The table lists the energy above the bulk, work function and band gap of 9 single layers, which we calculate with r2SCAN+D3(BJ) in GPAW 26.7.0.

| crystal | energy above the bulk (J/m²) | work function (eV) | band gap (eV) |
|---|---|---|---|
| YBr | 0.23 | 4.518 | 0.000 |
| ZrNbTe2S2 | 0.43 | 4.861 | 0.000 |
| Zr4Te5Se3 | 0.35 | 4.936 | 0.000 |
| TiClO | 0.29 | 5.112 | 0.000 |
| InSbSe3 | 0.32 | 5.527 | 0.000 |
| VS2 | 0.50 | 5.594 | 0.000 |
| In2Te3 | 0.35 | 5.606 | 0.000 |
| Nb2PdS6 | 0.44 | 5.710 | 0.000 |
| AgF2 | 0.69 | 7.196 | 0.000 |

AgF2 has the highest energy above the bulk in the table (0.69 J/m²), and YBr has the lowest energy above the bulk (0.23 J/m²). In most cases a larger work function comes with a higher energy above the bulk. A case that does not fit is the comparison of InSbSe3 (work function 5.527 eV, energy above the bulk 0.32 J/m²) with ZrNbTe2S2 (work function 4.861 eV, energy above the bulk 0.43 J/m²), where the larger work function is accompanied by a lower energy above the bulk.